This entry lists 9 crystals of space group P-1 that contain nickel together with their lattice parameter b and lattice parameter c, which I obtained from PBE calculations in VASP 6.6.1. I did not calculate the mean atomic mass. It comes from the chemical formula alone.

\begin{tabular}{lrrr}
\hline
crystal & b (Å) & c (Å) & mean atomic mass (u) \\
\hline
ErMg2Mn6Ni3 & 4.95 & 8.690 & 60.1 \\
NiPdH4S2O10 & 5.31 & 7.844 & 21.8 \\
Li2NiW2O8 & 5.63 & 5.885 & 43.7 \\
NiAsP3 & 5.73 & 5.795 & 45.3 \\
NiPd2PtSi4 & 6.00 & 6.948 & 72.4 \\
Na2NiH4Se2O10 & 6.01 & 7.326 & 22.5 \\
Hf2VNi7 & 6.50 & 7.423 & 81.9 \\
Hf3FeNi6 & 6.58 & 7.575 & 94.3 \\
Cd2CoNiSb8 & 6.63 & 6.767 & 109.7 \\
\hline
\end{tabular}

The lattice parameter b ranges from 4.95 Å for ErMg2Mn6Ni3 to 6.63 Å for Cd2CoNiSb8. Crystals with a larger lattice parameter b mostly have a higher mean atomic mass as well, though not without exceptions. Compare Na2NiH4Se2O10 with ErMg2Mn6Ni3: the first has the larger lattice parameter b (6.01 Å against 4.95 Å) and still the lower mean atomic mass (22.5 u against 60.1 u). I note that NiPd2PtSi4 and Na2NiH4Se2O10 share nearly the same lattice parameter b (6.00 Å, 6.01 Å) but differ clearly in mean atomic mass (72.4 u, 22.5 u).